**Calculated ionisation energy, electron affinity and minimum direct gap for films that contain oxygen**

For 10 films that contain oxygen, we calculated the ionisation energy, electron affinity and minimum direct gap with PBE0@PBE, running GPAW. Here is what came out. All geometries come from an earlier relaxation with r2SCAN.

```
crystal        crystal structure    film  ionisation energy (eV)  electron affinity (eV)  minimum direct gap (eV)
CsClO4(001)                F-43m   8.1 Å                   8.803                    0.71                    8.098
MgO(001)               rock salt   8.4 Å                   6.888                    1.03                    5.861
NaNbO3(11-20)                R3c   5.5 Å                   7.333                    1.43                    6.024
KNO3(11-20)                  R3m   5.5 Å                   7.954                    1.62                    6.344
ZrSiO4(110)             I4_1/amd   7.0 Å                   9.411                    2.46                    6.955
Al2O3(11-20)                 R3m  10.6 Å                   8.393                    2.46                    6.054
HfSiO4(110)             I4_1/amd   7.0 Å                   9.505                    2.64                    6.863
SiO2(0001)                P3_221  10.9 Å                  10.132                    3.59                    6.608
SiGeO4(001)              P-42_1m   5.6 Å                   9.789                    4.09                    5.980
GeO2(110)                  I-42d   9.0 Å                   9.909                    4.92                    5.002
```

Where the electron affinity is larger, the ionisation energy is usually higher too. The trend does not hold for NaNbO3(11-20) compared with CsClO4(001). With 1.43 eV against 0.71 eV, NaNbO3(11-20) has the larger electron affinity, but its ionisation energy of 7.333 eV is lower than that of CsClO4(001), which is 8.803 eV. The electron affinity is largest for GeO2(110) and smallest for CsClO4(001), with values of 4.92 eV and 0.71 eV.